With SevenNet-l3i5 in SevenNet 0.13.0, the Poisson's ratio, estimated Vickers hardness and density were calculated for 14 crystals that contain phosphorus. The results are listed in the table. Unlike the other columns, the mean atomic mass is taken from the formula. No calculation is needed for it.

```
crystal         structure  mean atomic mass (u)  Poisson's ratio  estimated Vickers hardness (GPa)  density (g/cm³)
AlP              wurtzite                 28.98             0.29                               6.2              2.3
Al8As7P              P3m1                 48.21             0.30                               4.8              3.5
B3AsP2             Cmc2_1                 28.22             0.26                              12.6              3.8
AlGaAsP        I2_12_12_1                 50.65             0.29                               5.3              3.8
AlB2SbP2             P3m1                 38.72             0.22                               8.6              3.9
AlGa4SbP4              Cm                 55.15             0.27                               5.4              4.1
Al4In4SbAs3P4          Cm                 64.85             0.28                               4.6              4.2
AlIn4P5               R3m                 64.11             0.25                               5.6              4.2
AlGa5P3N3              Cm                 42.55             0.31                               5.7              4.6
In4AsP3             P-43m                 78.39             0.27                               4.7              4.8
AlGa3PN3               Pm                 38.64             0.30                               8.5              4.8
Ga3AsPN              P3m1                 54.85             0.32                               4.7              4.9
In7As3P4              R3m                 82.31             0.28                               4.2              4.9
In4SbAsP2            Pmm2                 89.74             0.29                               3.5              5.0
```

Crystals with a higher estimated Vickers hardness mostly have a lower mean atomic mass. This is a tendency, not a strict rule. Against this tendency, the mean atomic mass of AlIn4P5 (64.11 u) is higher than that of Al8As7P (48.21 u), although AlIn4P5 has a higher estimated Vickers hardness (5.6 GPa against 4.8 GPa). The tendency is likewise broken by AlB2SbP2 and AlP. For AlB2SbP2, an estimated Vickers hardness of 8.6 GPa is obtained. For AlP, 6.2 GPa is obtained. So AlB2SbP2 has the higher estimated Vickers hardness. Its mean atomic mass of 38.72 u is still higher than that of AlP (28.98 u).